The refractive index and mean nearest-neighbour distance reported here for 13 crystals that contain bromine are calculated values. I obtained them with r2SCAN, as implemented in the unnamed plane-wave code, and list them in the table.

```
crystal             long-wavelength refractive index  mean nearest-neighbour distance (Å)
K2BrCl (P4/mmm)                                  1.5                                 3.23
Cs2BrCl (P4/mmm)                                 1.7                                 3.67
CsBr (CsCl type)                                 1.7                                 3.74
Cs2ZrBr6 (Fm-3m)                                 1.8                                 2.92
Cs4Sn4BrCl11 (Pm)                                1.9                                 2.85
Cs4Sn4Br5Cl7 (Pm)                                1.9                                 2.90
Ag2BrCl (P-4m2)                                  1.9                                 2.62
AgBr (wurtzite)                                  2.0                                 2.70
MgPb2Br6 (P-31m)                                 2.1                                 2.79
MgSn2Br6 (P-31m)                                 2.2                                 2.78
Ag2BrCl (P4/mmm)                                 2.2                                 2.82
Ac2PH2Br (P-3m1)                                 2.5                                 2.72
Ac4AsPH4Br2 (C2/m)                               2.6                                 2.73
```

Of the crystals in the table, CsBr has the largest mean nearest-neighbour distance, 3.74 Å, and Ag2BrCl (P-4m2) has the smallest, 2.62 Å. I observe a general tendency for the refractive index to be lower in crystals whose mean nearest-neighbour distance is larger, with some exceptions.

An exception is Ag2BrCl (P4/mmm): its mean nearest-neighbour distance of 2.82 Å is larger than that of Ag2BrCl (P-4m2) (2.62 Å), but its refractive index is higher, 2.2 compared with 1.9. The comparison of MgSn2Br6 with AgBr runs against the tendency too: the mean nearest-neighbour distance is larger for MgSn2Br6 (2.78 Å) than for AgBr (2.70 Å), but the refractive index of MgSn2Br6 (2.2) is higher than the 2.0 I calculate for AgBr. With mean nearest-neighbour distances of 2.70 Å and 2.72 Å, AgBr and Ac2PH2Br are almost alike in this respect. Their refractive indices, however, are distinctly different: 2.0 and 2.5.